For 8 crystals of space group Cmcm that contain oxygen, the band gap and formation energy given here were calculated with LDA, using VASP. The column giving the mean atomic mass follows from the formula and therefore carries no computational uncertainty.

| crystal | band gap (eV) | mean atomic mass (u) | formation energy (eV/atom) |
|---|---|---|---|
| Ti3O5 | 0.00 | 28 | -3.3676 |
| SrRuO3 | 0.00 | 47 | -2.1919 |
| MnBiO4 | 0.00 | 55 | -1.6437 |
| LiTa2O5 | 0.00 | 56 | -2.7640 |
| LiV2O5 | 0.00 | 24 | -2.6522 |
| LiNb2O5 | 0.00 | 34 | -2.9185 |
| LaPO4 | 4.18 | 39 | -3.1147 |
| Li4GeO4 | 4.21 | 18 | -2.2734 |

The formation energy ranges from -3.3676 eV/atom for Ti3O5 to -1.6437 eV/atom for MnBiO4. The formation energy does not appear to follow the mean atomic mass in any systematic way for the crystals listed here. Going down the group in the series LiV2O5 -2.6522 eV/atom, LiNb2O5 -2.9185 eV/atom, LiTa2O5 -2.7640 eV/atom, the formation energy neither rises nor falls consistently. Band gaps from LDA usually underestimate the measured values.